### Results for point defects in crystals that contain copper: defect formation energy and density of states near the Fermi level

Below are calculated values of defect formation energy and density of states near the Fermi level for 9 point defects in crystals that contain copper. All calculations used LDA in GPAW.

| crystal | crystal structure | defect | defect formation energy (eV) | DOS within 0.4 eV of the Fermi level (states/eV per atom) |
|---|---|---|---|---|
| Be3Cu | C2/m | Be vacancy (site 1 of 3), cell of 23 atoms | 0.9 | 0.2 |
| Cu2IN | I-4m2 | Cu vacancy, cell of 35 atoms | 1.7 | 0.6 |
| Cu4Pt | R-3m | Cu vacancy (next to 9 Cu and 3 Pt), cell of 34 atoms | 1.2 | 0.3 |
| Hf3Cu4Ge2 | P-62m | C interstitial, cell of 28 atoms | 0.6 | 0.3 |
| CuSnO2 | Pm | Sn vacancy (site 3 of 3), cell of 23 atoms | 3.3 | 0.4 |
| Mg2Cu3Ag | R-3m | Mg vacancy, cell of 23 atoms | 1.7 | 0.3 |
| Ga2Cu | P4/mmm | Ga vacancy, cell of 23 atoms | 1.1 | 0.3 |
| TiCu | P4/nmm | Ti-on-Cu antisite, −1.5% biaxial strain in the (001) plane, cell of 32 atoms | 1.7 | 0.7 |
| CrCuSe2 | R3m | Cr vacancy, cell of 27 atoms | 0.7 | 0.3 |

- Of all entries, the Sn vacancy in CuSnO2 has the highest defect formation energy (3.3 eV). The lowest belongs to the C interstitial in Hf3Cu4Ge2 (0.6 eV).
- Crystals with a higher defect formation energy mostly have a higher density of states near the Fermi level as well.
- Compare the Be vacancy in Be3Cu and the C interstitial in Hf3Cu4Ge2. The defect formation energy is 0.9 eV for the Be vacancy in Be3Cu and 0.6 eV for the C interstitial in Hf3Cu4Ge2, and the density of states near the Fermi level is 0.2 states/eV per atom for the Be vacancy in Be3Cu and 0.3 states/eV per atom for the C interstitial in Hf3Cu4Ge2. The crystal with the higher defect formation energy thus has the lower density of states near the Fermi level, against the tendency.

The energies given are for neutral defects. Atoms added or removed are exchanged with the pure elements.